**Computed distance to the site's neighbours and maximum atomic spin moment, germanium-doped crystals**

Calculations with PBEsol in VASP 6.6.1 gave the distance to the site's neighbours and maximum atomic spin moment of the 15 germanium-doped crystals in this table.

```
crystal    crystal structure                                                              defect  mean distance to neighbours (Å)  max. spin moment of an atom (μB)
P                          –                                   Ge-doped, sheet, cell of 32 atoms                            2.325                             0.218
NiO                     R-3m                                          Ge-doped, cell of 64 atoms                            2.172                             1.280
Al3GaO6                   R3                                          Ge-doped, cell of 40 atoms                            2.080                             0.334
AlBO3                   R-3c                                          Ge-doped, cell of 40 atoms                            1.785                             0.372
LiAlO2                  R-3m  Ge-doped, +1% biaxial strain in the (0001) plane, cell of 52 atoms                            2.056                             0.341
Al2O3                   C2/m                                          Ge-doped, cell of 30 atoms                            2.081                             0.338
AlGaO3                   R32                                          Ge-doped, cell of 40 atoms                            2.072                             0.309
NdBi2BrO4             P4/mmm                                          Ge-doped, cell of 32 atoms                            2.128                             2.654
Sr3P4                   Fdd2                                          Ge-doped, cell of 28 atoms                            2.369                             0.122
ScAlO3                   R3c                                          Ge-doped, cell of 40 atoms                            2.050                             0.330
Zr3Si3N8                  R3                                          Ge-doped, cell of 28 atoms                            2.376                             0.114
AlCuSi2O6               C2/c                                          Ge-doped, cell of 40 atoms                            1.910                             0.278
LiNbO3                   R-3                                          Ge-doped, cell of 40 atoms                            1.918                             0.182
LiCoO2                  R-3m                                          Ge-doped, cell of 28 atoms                            1.911                             0.147
CdAs2O6                P-31m                                          Ge-doped, cell of 27 atoms                            1.894                             0.067
```

The largest maximum atomic spin moment belongs to Ge-doped NdBi2BrO4, at 2.654 μB, and the smallest maximum atomic spin moment to Ge-doped CdAs2O6, at 0.067 μB. The maximum atomic spin moment gives no clear guide to the distance to the site's neighbours here.